## Crystals of space group Pm-3m: Poisson's ratio and Debye temperature

Here are the Poisson's ratio and Debye temperature for 12 crystals of space group Pm-3m. All values were calculated with PET-OMAD-S, using UPET.

| crystal | Poisson's ratio | elastic Debye temperature (K) |
|---|---|---|
| Ba3SrCl8 | 0.358 | 182.3 |
| K4I3Cl | 0.298 | 143.1 |
| Pb4Te3S | 0.294 | 170.1 |
| SnPb3Te4 | 0.294 | 169.0 |
| RbLi3I4 | 0.286 | 157.7 |
| K4ICl3 | 0.279 | 193.3 |
| Na4I3Cl | 0.267 | 178.1 |
| Na8S3O | 0.266 | 356.2 |
| Sr4Te3Se | 0.258 | 217.6 |
| Ti3AlC | 0.244 | 632.5 |
| Li4I3Cl | 0.242 | 231.2 |
| Ca3ZnO4 | 0.238 | 609.8 |

The Debye temperature and the Poisson's ratio mostly move in opposite directions here: when the Debye temperature is higher, the Poisson's ratio tends to be lower. Ba3SrCl8 and RbLi3I4 go against this. The Debye temperature of Ba3SrCl8 is higher (182.3 K against 157.7 K), but its Poisson's ratio is higher than that of RbLi3I4 (0.358 against 0.286).